Effective hole mass, band gap and effective electron mass of single layers that contain phosphorus

Calculated values of effective hole mass, band gap and effective electron mass are given for 6 single layers that contain phosphorus. The calculations used PBE+D3(BJ) in GPAW 26.7.0.

```
crystal     hole mass (mₑ)  band gap (eV)  electron mass (mₑ)
Zn2PI                  0.2           1.18               0.213
Si2AsP                 0.4           1.70               0.260
ZnPS3                  0.5           2.24               0.264
GeP                    0.4           1.67               0.265
ZrPI                   0.3           1.63               0.582
Ta2BiPS4O4             2.5           2.33               0.637
```

The band gap of Ta2BiPS4O4 is the largest in the table, at 2.33 eV, and that of Zn2PI the smallest, at 1.18 eV. On the whole, the band gap rises with the effective hole mass.